# Single layers, computed electron affinity and minimum direct gap

Calculated electron affinity and minimum direct gap for 8 single layers follow. Method: HSE06, program: Quantum ESPRESSO. Before this step, each structure was relaxed with PBE.

```json
[
  {"crystal": "WMoO4", "electron affinity (eV)": 5.53, "minimum direct gap (eV)": 2.514},
  {"crystal": "ZrPtS4", "electron affinity (eV)": 5.00, "minimum direct gap (eV)": 2.075},
  {"crystal": "CdI2", "electron affinity (eV)": 3.84, "minimum direct gap (eV)": 3.632},
  {"crystal": "AlP", "electron affinity (eV)": 2.60, "minimum direct gap (eV)": 3.438},
  {"crystal": "MgI2", "electron affinity (eV)": 2.54, "minimum direct gap (eV)": 5.138},
  {"crystal": "CaMgCl4", "electron affinity (eV)": 2.29, "minimum direct gap (eV)": 6.918},
  {"crystal": "H3BrO", "electron affinity (eV)": 1.96, "minimum direct gap (eV)": 6.481},
  {"crystal": "H3OF", "electron affinity (eV)": 1.39, "minimum direct gap (eV)": 9.001}
]
```

As a rule, the minimum direct gap is smaller in crystals whose electron affinity is larger. An exception: WMoO4 has a larger electron affinity than ZrPtS4 (5.53 eV, 5.00 eV), while its minimum direct gap of 2.514 eV is larger than the 2.075 eV of ZrPtS4.